This table contains 17 crystals that contain nickel together with their density and formation energy. None of the values were taken from elsewhere, since I calculated all of them with SevenNet-0 in SevenNet.

```
crystal          structure  density (g/cm³)  formation energy (eV/atom)
CoNiRuSi6             P3m1              5.2                      -0.426
Mn3Fe2Ni5           P4/mmm              7.9                       0.014
CoNi                  R-3m              9.1                      -0.005
Ni6Si5Ge                Pm              6.5                      -0.418
NiAgPCl                R3m              5.9                      -0.236
In4CoNi5AgPd          Pmm2              8.5                       0.003
NiPt3Si2Ge2             Pm             11.4                      -0.566
Ga4NiCu4Au            P4mm              9.3                      -0.065
NiAg2Sn            Heusler              9.4                       0.152
NiIr3Si4                Pm             11.2                      -0.682
CoNiSiGe              P2_1              7.7                      -0.384
AlCoNi        half-Heusler              5.8                      -0.013
Co2NiCu2              Immm              9.0                       0.077
Zr2Ni               I4/mcm              7.2                      -0.305
Fe3Co2Ni             P-3m1              8.2                      -0.029
Ni2SiGe               P2_1              7.5                      -0.322
NiSe                   R3m              7.1                      -0.288
```

I also checked whether the density depends on the formation energy, but the values in the table show no clear link. The mean formation energy is -0.466 eV/atom among the 6 crystals that contain silicon and -0.063 eV/atom among those that do not.